**Transverse speed of sound and mean nearest-neighbour distance of crystals of space group P-43m**

Below are 8 crystals of space group P-43m with their transverse speed of sound and mean nearest-neighbour distance. All values were calculated with r2SCAN using VASP.

```
crystal      transverse speed of sound (km/s)  mean nearest-neighbour distance (Å)
Cd4Se3S                                   1.7                                2.599
In4Sb3As                                  2.0                                2.745
BeCu3S4                                   2.8                                2.147
Sr4H7F                                    3.0                                2.527
Nb4Co4SiGe3                               3.8                                2.438
Ge5C3                                     4.3                                2.086
Si3P4                                     4.9                                2.271
SiGe3C4                                   5.7                                1.931
```

SiGe3C4 has the highest transverse speed of sound (5.7 km/s), while Cd4Se3S has the lowest transverse speed of sound (1.7 km/s). The transverse speed of sound and the mean nearest-neighbour distance broadly run in opposite directions: crystals with a higher transverse speed of sound generally have a smaller mean nearest-neighbour distance. Nb4Co4SiGe3 and BeCu3S4 run against this: Nb4Co4SiGe3 has the higher transverse speed of sound (3.8 km/s against 2.8 km/s), yet its mean nearest-neighbour distance is larger, 2.438 Å against 2.147 Å. Splitting the table, the 3 crystals that contain silicon give a mean transverse speed of sound of 4.8 km/s, and the rest give 2.8 km/s.